### Crystals of space group P4/mmm: shear modulus and bulk modulus

This table lists the shear modulus and bulk modulus of 10 crystals of space group P4/mmm, which I calculated with PBEsol in VASP 6.6.1. The column with the mean atomic mass comes from the formulas, not from the calculations.

```
crystal    mean atomic mass (u)  shear modulus (GPa)  bulk modulus (GPa)
KAgBr2                     76.7                 9.98                  28
La2BiSb                   152.1                29.64                  55
CaSn3SeS3                  71.4                31.09                  60
NaSr2AuO4                  57.4                49.73                  92
AlSnS2F                    45.8                60.04                  95
Y2Sc5GaN8                  36.5               136.63                 196
Ti2MnCo                    52.4                82.12                 199
YSc5N6                     33.1               153.38                 200
LuAlN2                     57.5               165.53                 209
CoRu                       80.0               176.61                 303
```

In this table CoRu reaches the highest shear modulus, 176.61 GPa, while KAgBr2 has the lowest shear modulus, 9.98 GPa. As a rule, the shear modulus is higher where the bulk modulus is higher, though not in every case. Against this tendency, the shear modulus of Ti2MnCo (82.12 GPa) is lower than that of Y2Sc5GaN8 (136.63 GPa), although Ti2MnCo has a higher bulk modulus (199 GPa against 196 GPa).